Table below has 11 films that contain chromium. Columns: surface energy and net spin moment per atom. All values calculated with PBE in CP2K.

| crystal | crystal structure | film | surface energy (J/m²) | net moment per atom (μB) |
|---|---|---|---|---|
| NbCr3C4(100) | C2/m | 9.6 Å | 2.52 | 0.60 |
| NbCrO4(110) | I4_1md | 4.7 Å | 0.88 | 0.50 |
| BaCr2As2(101) | I4/mmm | 7.8 Å | 0.76 | 1.38 |
| CrSb(11-20) | NiAs type | 4.0 Å | 0.66 | 1.50 |
| CrCuS2(11-20) | R3m | 7.0 Å | 0.60 | 0.75 |
| CrSb2(101) | I4/mcm | 10.8 Å | 0.53 | 0.89 |
| CrAuS2(11-20) | R-3m | 3.6 Å | 0.48 | 0.75 |
| TiCrO4(010) | Cmmm | 6.5 Å | 0.38 | 0.33 |
| CrTe(10-10) | NiAs type | 3.6 Å | 0.36 | 2.00 |
| CrGeTe2(001) | Pnnm | 8.2 Å | 0.35 | 1.00 |
| Zn2CrTe3(010) | Imm2 | 19.8 Å | 0.23 | 0.67 |

No clear link between net spin moment per atom and surface energy in this table. Net spin moment per atom runs from 0.33 μB for TiCrO4(010) up to 2.00 μB for CrTe(10-10).